Computed density and longitudinal speed of sound of selected crystals of space group P2_1/c

The table lists the density and longitudinal speed of sound of 9 crystals of space group P2_1/c, calculated with MACE-MPA-0+D3(BJ) in MACE 0.3.16.

| crystal | density (g/cm³) | longitudinal speed of sound (km/s) |
|---|---|---|
| NaTeHO4 | 3.7 | 2.9 |
| Sr2TaBiO6 | 7.4 | 5.0 |
| ScTaPb2O6 | 9.0 | 5.2 |
| BaCaO4 | 4.3 | 5.4 |
| HfO2 | 10.1 | 5.6 |
| HfGeO4 | 8.0 | 6.4 |
| TeSeO6 | 5.6 | 6.5 |
| CaBeO4 | 3.2 | 7.5 |
| ZrGeO4 | 5.6 | 7.6 |

Of the crystals listed, ZrGeO4 has the highest longitudinal speed of sound, at 7.6 km/s, and NaTeHO4 the lowest, at 2.9 km/s. No consistent tendency linking the density to the longitudinal speed of sound is observed in the table.